Table of distance to the site's neighbours and change in volume per atom for point defects in crystals that contain hydrogen

The distance to the site's neighbours and change in volume per atom reported here for 11 point defects in crystals that contain hydrogen are calculated values. I obtained them with PET-OMat-S, as implemented in UPET, and list them in the table.

| crystal | crystal structure | defect | mean distance to neighbours (Å) | change in volume (%) |
|---|---|---|---|---|
| H4NF | P6_3mc | O-doped, cell of 36 atoms | 1.1589 | 1.1 |
| AgHF2 | R-3m | S-doped, cell of 32 atoms | 1.6869 | 2.6 |
| InH2F | P4/mmm | Ga-doped, cell of 32 atoms | 1.7492 | −3.1 |
| TiH2 | fluorite | Fe-doped, cell of 24 atoms | 1.8050 | −3.8 |
| LiH | R-3m | Zn-doped, −2.4% biaxial strain in the (111) plane, cell of 32 atoms | 1.8880 | 0.0 |
| Ba2CuH6 | Cmce | 4.17% O | 1.9390 | 1.4 |
| SrLiTiH6 | F-43m | Cd-doped, cell of 36 atoms | 1.9757 | 2.1 |
| HfH2 | I4/mmm | Sn-doped, cell of 48 atoms | 2.4118 | 2.4 |
| Li2H2SeO5 | P2_1 | 25% Hg | 2.6449 | 6.4 |
| La2H5 | I4_1/amd | 10% F | 2.6525 | 0.7 |
| BaH2 | Pnma | Sr-doped, cell of 24 atoms | 2.7038 | −2.6 |

The changes in volume per atom and distances to the site's neighbours in the table do not vary together in any evident manner. The mean change in volume per atom is 2.8 % among the 3 crystals that contain lithium and −0.2 % among those that do not.